# Calculated transverse speed of sound, volume per atom and bulk modulus of crystals of space group Cm

For 9 crystals of space group Cm, the table gives the transverse speed of sound, volume per atom and bulk modulus obtained from PBEsol calculations in VASP 6.6.1.

```
crystal,transverse speed of sound (km/s),volume per atom (Å³),bulk modulus (GPa)
TaNbP4,4.032,15.59,172
NbAsP,3.970,16.66,152
Al2AsP,3.725,21.65,79
Cd4Se3S,1.669,27.35,54
Cd4Te2SeS,1.619,30.21,47
ZnIn2SeS3,2.182,24.18,42
CuAg2Se3C3N3,1.543,22.54,35
Ag2HgSiTe3S,1.357,28.14,34
Na2CdSnSe3S,1.106,29.18,29
```

The bulk modulus ranges from 29 GPa for Na2CdSnSe3S to 172 GPa for TaNbP4. In general, a higher transverse speed of sound goes with a higher bulk modulus in this table. Compare ZnIn2SeS3 and Cd4Se3S. Although the transverse speed of sound of ZnIn2SeS3 is higher (2.182 km/s against 1.669 km/s), its bulk modulus (42 GPa) is lower than the 54 GPa of Cd4Se3S.